For 11 crystals of three elements, the density of states near the Fermi level and transverse speed of sound were calculated with LDA, using CP2K 2026.2, and the results are collected in the table. The mean atomic mass is given for reference and is obtained from the formula alone.

| crystal | structure | mean atomic mass (u) | DOS within 0.2 eV of the Fermi level (states/eV per atom) | transverse speed of sound (km/s) |
|---|---|---|---|---|
| AlInO3 | cubic perovskite | 38 | 0.256 | 3.9 |
| GeSn2C | P-4m2 | 81 | 0.093 | 2.8 |
| ZnGeTe2 | R-3m | 98 | 0.306 | 2.1 |
| ZnNiSn2 | P-3m1 | 90 | 0.370 | 2.3 |
| Sc4CN3 | Pm-3m | 29 | 0.233 | 5.8 |
| CdSnAs2 | R-3m | 95 | 0.533 | 2.1 |
| Cr3AlN | Pm-3m | 39 | 1.031 | 4.5 |
| ZnPbSe2 | R-3m | 108 | 0.077 | 1.8 |
| Ca2AlSb | Amm2 | 57 | 0.698 | 2.8 |
| AlNiCu | P3m1 | 50 | 0.511 | 3.0 |
| GaInSe2 | P4/mmm | 86 | 0.383 | 2.0 |

In most pairs of crystals, the one with the higher mean atomic mass has the lower transverse speed of sound. The tendency does not hold for ZnGeTe2 compared with GaInSe2. With 98 u its mean atomic mass is higher than the 86 u of GaInSe2, while its transverse speed of sound of 2.1 km/s is higher than 2.0 km/s.